The table below lists lattice parameter b and density for 10 crystals of space group P2/m that contain sulfur. All values were calculated with SevenNet-l3i5 in SevenNet.

<table>
<tr><th>crystal</th><th>b (Å)</th><th>density (g/cm³)</th></tr>
<tr><td>Sn6Se5S</td><td>4.26</td><td>5.8</td></tr>
<tr><td>Y4S3O3</td><td>3.69</td><td>4.5</td></tr>
<tr><td>AlCdS2Cl</td><td>3.48</td><td>3.3</td></tr>
<tr><td>ZnReS4</td><td>3.52</td><td>6.2</td></tr>
<tr><td>Pb6Se5S</td><td>4.37</td><td>7.8</td></tr>
<tr><td>FeRuS4</td><td>3.49</td><td>5.5</td></tr>
<tr><td>Ge6Se5S</td><td>4.00</td><td>5.3</td></tr>
<tr><td>ZnHgPb6S8</td><td>4.29</td><td>6.7</td></tr>
<tr><td>LiScTaS4</td><td>3.56</td><td>4.4</td></tr>
<tr><td>ZrPdTe2S2</td><td>3.76</td><td>5.7</td></tr>
</table>

Crystals with a larger lattice parameter b mostly have a higher density as well. It is a tendency, not a strict rule. Compare Ge6Se5S with ZnReS4. Ge6Se5S has the larger lattice parameter b of the two, 4.00 Å against 3.52 Å. Its density is still lower, 5.3 g/cm³ against 6.2 g/cm³. The series Ge6Se5S 5.3 g/cm³, Sn6Se5S 5.8 g/cm³, Pb6Se5S 7.8 g/cm³ changes only one element, down the periodic table. The density rises throughout. For density, Pb6Se5S is at the top with 7.8 g/cm³. AlCdS2Cl is at the bottom with 3.3 g/cm³. Calculations like these do not show whether all of these crystals can be made. Some of them exist only on paper.